The following table contains mean nearest-neighbour distance and density for 9 crystals of space group P4/mmm that contain fluorine. The values were calculated with UPET at the PET-OMAD-S level. The column of mean atomic masses is taken from the formulas and does not stem from the calculations.

```
crystal   mean atomic mass (u)  mean nearest-neighbour distance (Å)  density (g/cm³)
TiOF2                     25.5                               1.8903             3.04
CsLiZnF4                  40.2                               2.1672             4.12
RbKF2                     40.6                               2.7384             3.28
K2BrF                     44.3                               3.0634             2.55
BaSrF4                    50.2                               2.5478             4.72
Rb2ClF                    56.3                               3.0977             3.14
Rb2BrF                    67.5                               3.2156             3.36
Rb2IF                     79.2                               3.3967             3.35
Cs2ClF                    80.1                               3.2676             3.81
```

The mean nearest-neighbour distance is mostly larger where the mean atomic mass is higher. This tendency is not followed by BaSrF4 and RbKF2. Although BaSrF4 has the higher mean atomic mass (50.2 u against 40.6 u), its mean nearest-neighbour distance is smaller (2.5478 Å against 2.7384 Å). In the series Rb2ClF 3.0977 Å, Rb2BrF 3.2156 Å, Rb2IF 3.3967 Å, a single element is replaced by the next one down its group, and the mean nearest-neighbour distance rises at each step.